# Crystals of two elements and their calculated elastic constant C44, density of states near the Fermi level and elastic constant C11

The table below lists the elastic constant C44, density of states near the Fermi level and elastic constant C11 of 15 crystals of two elements, all calculated with PBEsol in GPAW.

| crystal | structure | C44 (GPa) | DOS within 0.2 eV of the Fermi level (states/eV per atom) | C11 (GPa) |
|---|---|---|---|---|
| Ag3Sb | Cu3Au type | 26 | 0.272 | 136 |
| LiZn | Fd-3m | 51 | 0.305 | 66 |
| TiMo | CsCl type | 8 | 1.691 | 238 |
| Li5Al4 | P-3m1 | 34 | 0.145 | 121 |
| YCd | CsCl type | 47 | 1.130 | 84 |
| TiCu | P3m1 | 41 | 0.993 | 101 |
| MgIn3 | Cu3Au type | 12 | 0.381 | 57 |
| TaMo2 | I4/mmm | 105 | 0.428 | 453 |
| Mg3Hg | Cu3Au type | 26 | 0.388 | 64 |
| SiC | rock salt | 304 | 0.146 | 420 |
| WMo2 | I4/mmm | 123 | 0.567 | 510 |
| NaCd | CsCl type | 19 | 0.432 | 18 |
| CaPd2 | cubic Laves | 54 | 0.575 | 155 |
| NaAg | CsCl type | 25 | 0.278 | 22 |
| NbP | WC type | 200 | 0.255 | 281 |

Crystals with a higher elastic constant C44 mostly have a higher elastic constant C11 as well. LiZn and TiMo go against this. Although LiZn has the higher elastic constant C44 of the two (51 GPa and 8 GPa), its elastic constant C11 of 66 GPa is lower than the 238 GPa of TiMo. The elastic constant C11 ranges from 18 GPa for NaCd up to 510 GPa for WMo2. The 3 crystals that contain molybdenum have a mean elastic constant C11 of 400 GPa, the others one of 127 GPa.